# Results for crystals of four elements: band gaps

The table lists the band gaps of 6 crystals of four elements, calculated with B3LYP in VASP. The crystal structures had been relaxed beforehand with HSE06. Mean atomic masses are given for reference and were obtained from the formulae, not from the calculations.

\begin{tabular}{lrrr}
\hline
crystal & structure & band gap (eV) & mean atomic mass (u) \\
\hline
ZnCdPbSe3 & P3m1 & 2.127 & 103.7 \\
ZnBePbSe3 & P3m1 & 1.249 & 86.4 \\
Ba2LuRuO6 & Fm-3m & 2.216 & 64.7 \\
Al4GaSb3P2 & Imm2 & 1.768 & 60.5 \\
Al4GaAs3P2 & Imm2 & 2.673 & 46.4 \\
CuBSeS & P-4 & 3.121 & 46.3 \\
\hline
\end{tabular}

On the whole, the band gap is smaller where the mean atomic mass is higher, although the tendency is not strict. One departure from this is found for ZnCdPbSe3 compared with ZnBePbSe3. The mean atomic mass is higher for ZnCdPbSe3 (103.7 u against 86.4 u), but the band gap is larger (2.127 eV against 1.249 eV). The band gap is largest for CuBSeS, with 3.121 eV, and smallest for ZnBePbSe3, with 1.249 eV.